In the table, 8 point defects in crystals that contain ruthenium are given with their maximum shift of a host atom, density of states near the Fermi level and defect formation energy, which were obtained from r2SCAN calculations in the unnamed code.

| crystal | crystal structure | defect | max. shift of a host atom (Å) | DOS within 0.4 eV of the Fermi level (states/eV per atom) | defect formation energy (eV) |
|---|---|---|---|---|---|
| V15Ru | Pm-3m | V vacancy (site 2 of 4), cell of 31 atoms | 0.10 | 1.341 | 2.2 |
| NiRu | R-3m | B interstitial, cell of 33 atoms | 0.27 | 1.246 | -0.3 |
| RhRu11 | Amm2 | Ru vacancy (site 8 of 8), cell of 35 atoms | 0.04 | 0.867 | 3.0 |
| YAlRu3Si | P-6m2 | Al-on-Y antisite, cell of 36 atoms | 0.26 | 0.818 | 3.2 |
| RuW | WC type | Ru-on-W antisite, cell of 36 atoms | 0.03 | 0.801 | -0.5 |
| ThRu2B2 | Fddd | B vacancy, cell of 29 atoms | 0.30 | 0.377 | 2.5 |
| Al4Co2CuRu | I4/mmm | Cu-on-Ru antisite, cell of 32 atoms | 0.02 | 0.364 | 1.1 |
| LaRu4P12 | Im-3 | Ru interstitial, cell of 35 atoms | 0.43 | 0.165 | 1.4 |

The largest maximum shift of a host atom in the table is found for the Ru interstitial in LaRu4P12 (0.43 Å), the smallest for the Cu-on-Ru antisite in Al4Co2CuRu (0.02 Å). In this table, defect formation energy and maximum shift of a host atom do not appear to be related in any clear way.